We calculate the volume per atom, formation energy and density of states near the Fermi level of 10 crystals that contain carbon with PBEsol, using the unnamed plane-wave code, and collect the values in the table below. The formula fixes the mean atomic mass, so this column does not depend on the calculations.

| crystal | structure | volume per atom (Å³) | mean atomic mass (u) | formation energy (eV/atom) | DOS within 0.2 eV of the Fermi level (states/eV per atom) |
|---|---|---|---|---|---|
| Li3RuC4 | Immm | 10.189 | 21.2 | 0.20 | 0.3 |
| TiV2CN2 | P-6m2 | 8.954 | 31.6 | -1.03 | 0.7 |
| NiSiC | half-Heusler | 10.434 | 32.9 | 0.79 | 0.3 |
| Nb2Si2C3 | I4/mmm | 11.169 | 39.7 | 0.35 | 0.5 |
| WSi2C3 | P3m1 | 11.115 | 46.0 | 0.12 | 0.3 |
| Zr4C3O | R-3m | 12.580 | 52.1 | -1.42 | 0.3 |
| VMoC | I-4m2 | 11.600 | 53.0 | -0.26 | 0.7 |
| Nb2MoCN2 | I4/mmm | 10.455 | 53.6 | -0.74 | 0.5 |
| TaNb3C2N2 | I4/mmm | 10.743 | 64.0 | -0.90 | 0.4 |
| GeSn2C | P3m1 | 21.706 | 80.5 | 0.64 | 0.2 |

In most cases, a crystal with a higher mean atomic mass also has a larger volume per atom. An exception is Nb2MoCN2: its mean atomic mass of 53.6 u is higher than that of Nb2Si2C3 (39.7 u), while its volume per atom of 10.455 Å³ is smaller than that of Nb2Si2C3 (11.169 Å³).